Computed density of states near the Fermi level and density for a set of crystals of space group I4/mmm

For 10 crystals of space group I4/mmm, the density of states near the Fermi level and density were calculated with PBE in CP2K and are given in the table. Mean atomic mass comes from the formula alone, not from the calculations.

\begin{tabular}{lrrr}
\hline
crystal & DOS within 0.2 eV of the Fermi level (states/eV per atom) & mean atomic mass (u) & density (g/cm³) \\
\hline
ScZr2C3 & 0.3 & 43.9 & 5.660 \\
Al3Mo2 & 0.5 & 54.6 & 5.813 \\
Ni2IrSi6 & 0.2 & 53.1 & 6.251 \\
LaFe2P2 & 0.7 & 62.5 & 6.470 \\
CdPb2SeS2 & 0.0 & 111.7 & 7.082 \\
MoGe2 & 0.3 & 80.4 & 8.497 \\
TaGe2 & 0.3 & 108.7 & 10.867 \\
ZrHf4C5 & 0.1 & 86.5 & 11.532 \\
W4N3 & 0.7 & 111.1 & 16.595 \\
ZnRe2 & 0.4 & 145.9 & 16.640 \\
\hline
\end{tabular}

The highest density in the table belongs to ZnRe2 (16.640 g/cm³), the lowest to ScZr2C3 (5.660 g/cm³). Where the density is higher, the mean atomic mass is mostly higher too.

ZrHf4C5 goes against this: its density is higher than that of CdPb2SeS2 (11.532 g/cm³ against 7.082 g/cm³), yet its mean atomic mass is lower (86.5 u against 111.7 u). Why is CdPb2SeS2 less dense than ZrHf4C5 despite heavier atoms? Its volume per atom is larger (26.2 Å³ against 12.5 Å³), and this accounts for the difference. Remark: with PBE, volumes are usually a little above measured ones, and densities a little below.